For 8 crystals that contain cobalt, the formation energy and mean nearest-neighbour distance were calculated with PBE in VASP. The results follow.

| crystal | structure | formation energy (eV/atom) | mean nearest-neighbour distance (Å) |
|---|---|---|---|
| CoNiCu4Sn2 | C2/m | 0.0039 | 2.57 |
| Ta7Co6 | R-3m | -0.2547 | 2.56 |
| Al2CoCu | Pmc2_1 | -0.3222 | 2.47 |
| CoCuGe2 | Pmn2_1 | -0.0496 | 2.38 |
| CoCu5Sn2 | Pmm2 | 0.0540 | 2.61 |
| VCo2MoSi2 | P-4m2 | -0.3874 | 2.37 |
| Co6NiPtSi8 | R3 | -0.5400 | 2.33 |
| FeCo2Pt | Cm | -0.0459 | 2.54 |

No crystal in the table exceeds the mean nearest-neighbour distance of CoCu5Sn2, which is 2.61 Å. None falls below that of Co6NiPtSi8, which is 2.33 Å. Where the formation energy is higher, the mean nearest-neighbour distance is mostly larger too. Compare CoCuGe2 and Ta7Co6. The formation energy is higher for CoCuGe2 (-0.0496 eV/atom) than for Ta7Co6 (-0.2547 eV/atom), while the mean nearest-neighbour distance is smaller for CoCuGe2 (2.38 Å) than for Ta7Co6 (2.56 Å).